Distance to the site's neighbours and change in volume per atom of point defects in crystals that contain tin

For 11 point defects in crystals that contain tin we calculated the distance to the site's neighbours and change in volume per atom with r2SCAN, using the unnamed code. The results are collected in the table below.

<table>
<tr><th>crystal</th><th>crystal structure</th><th>defect</th><th>mean distance to neighbours (Å)</th><th>change in volume (%)</th></tr>
<tr><td>CdSnO3</td><td>Pnma</td><td>8.33% Se</td><td>2.5123</td><td>7.818</td></tr>
<tr><td>SnO2</td><td>rutile</td><td>25% Na</td><td>2.2414</td><td>6.344</td></tr>
<tr><td>Si4Ge3Sn4C5</td><td>Pm</td><td>10% P</td><td>2.3545</td><td>4.201</td></tr>
<tr><td>TaSnS2</td><td>P6_3/mmc</td><td>I-doped, cell of 32 atoms</td><td>2.7836</td><td>2.598</td></tr>
<tr><td>Ge7Sn</td><td>Amm2</td><td>3.57% As</td><td>2.5509</td><td>1.008</td></tr>
<tr><td>Sr4SnO6</td><td>R-3c</td><td>Pb-doped, cell of 44 atoms</td><td>2.1988</td><td>0.959</td></tr>
<tr><td>In2SnBi2</td><td>C2/m</td><td>Tl-doped, cell of 30 atoms</td><td>3.2161</td><td>0.869</td></tr>
<tr><td>Ge3Sn</td><td>Pmn2_1</td><td>As-doped, cell of 32 atoms</td><td>2.5398</td><td>−0.712</td></tr>
<tr><td>Ag4SnBi</td><td>F-43m</td><td>Si-doped, cell of 24 atoms</td><td>3.3560</td><td>−1.423</td></tr>
<tr><td>Ge4Sn</td><td>C2/m</td><td>12.5% P</td><td>2.4418</td><td>−1.502</td></tr>
<tr><td>SnS2</td><td>Fd-3m</td><td>25% Au</td><td>2.5062</td><td>−2.445</td></tr>
</table>

In this table, change in volume per atom and distance to the site's neighbours show no clear relation to each other. The mean change in volume per atom is 5.040 % among the 3 crystals that contain oxygen and 0.324 % among those that do not.